### Density and Poisson's ratio for a set of crystals of space group Amm2 that contain silicon

The table below lists the density and Poisson's ratio of 15 crystals of space group Amm2 that contain silicon, calculated with MACE-MPA-0 in MACE 0.3.16.

```
crystal        density (g/cm³)  Poisson's ratio
V2Mo2Si5Ge3               6.55           0.2135
YbScSi2                   5.62           0.2233
YbZrSi2                   6.79           0.2281
Eu2Rh4Si3As               8.16           0.2482
ZnCdSi4O10                4.48           0.3171
Si3Ge3SnC                 4.47           0.3278
Ni2PtRu3Si3              10.21           0.3340
Ni2PdPtRu2Si3            10.08           0.3383
PdWMoSi3                  9.29           0.3419
Co5NiSi3                  7.24           0.3458
Ni2Pd3PtSi3               9.86           0.3484
PtWMoSi3                 10.82           0.3511
Pd3PtRu2Si3              10.41           0.3562
Y2Re4SiGeC2              10.90           0.3580
Pd5PtSi3                 10.28           0.3732
```

On the whole, the Poisson's ratio is higher where the density is higher. V2Mo2Si5Ge3 departs from this tendency: its density is higher than that of Si3Ge3SnC (6.55 g/cm³ against 4.47 g/cm³), yet its Poisson's ratio is lower (0.2135 against 0.3278).

The same irregularity appears for Ni2PtRu3Si3 relative to Co5NiSi3. Here Ni2PtRu3Si3 has the higher density of the two, with 10.21 g/cm³ against 7.24 g/cm³, and yet its Poisson's ratio is lower, amounting to 0.3340 as against 0.3458 for Co5NiSi3. A mean density of 10.28 g/cm³ is found for the 6 crystals that contain platinum, compared with 7.06 g/cm³ for the rest of the table. The density ranges from 4.47 g/cm³ for Si3Ge3SnC to 10.90 g/cm³ for Y2Re4SiGeC2.